Here are 9 point defects in crystals that contain oxygen with their maximum gap near the Fermi level, substitution energy and maximum atomic spin moment. The values come from r2SCAN calculations run in the unnamed plane-wave code.

| crystal | crystal structure | defect | max. gap near the Fermi level (eV) | substitution energy (eV) | max. spin moment of an atom (μB) |
|---|---|---|---|---|---|
| Al2O3 | Pbcn | Zn-doped, cell of 40 atoms | 5.81 | 6.1 | 0.210 |
| Lu3GaO6 | R-3 | Cd-doped, cell of 40 atoms | 3.95 | 4.5 | 0.101 |
| Sr4SnO6 | R-3c | Ga-doped, cell of 44 atoms | 3.63 | 1.8 | 0.131 |
| In2Si2O7 | C2/m | Hg-doped, cell of 33 atoms | 2.74 | 5.3 | 0.208 |
| MgRh2O4 | spinel | Cu-doped, cell of 56 atoms | 1.28 | 4.5 | 0.288 |
| BiFeO3 | R3c | Te-doped, cell of 40 atoms | 1.01 | 4.1 | 3.858 |
| Cu2GeO4 | I4_1/amd | Si-doped, cell of 28 atoms | 0.95 | -3.3 | 0.690 |
| CrFeO3 | R-3 | Ni-doped, cell of 40 atoms | 0.84 | 1.5 | 3.765 |
| In2Ge2O7 | Fd-3m | P-doped, cell of 44 atoms | 0.27 | 6.8 | 0.287 |

Zn-doped Al2O3 has the largest maximum gap near the Fermi level in the table at 5.81 eV, and P-doped In2Ge2O7 the smallest at 0.27 eV. As a rule, though with exceptions, the maximum gap near the Fermi level is smaller where the maximum atomic spin moment is larger. This does not hold for Te-doped BiFeO3 and P-doped In2Ge2O7, though: the maximum atomic spin moment of Te-doped BiFeO3 is larger (3.858 μB compared with 0.287 μB), yet its maximum gap near the Fermi level is larger than that of P-doped In2Ge2O7 (1.01 eV compared with 0.27 eV). Look at Zn-doped Al2O3 and Hg-doped In2Si2O7: maximum atomic spin moment of 0.210 μB and 0.208 μB, nearly equal, maximum gap near the Fermi level of 5.81 eV and 2.74 eV, clearly not.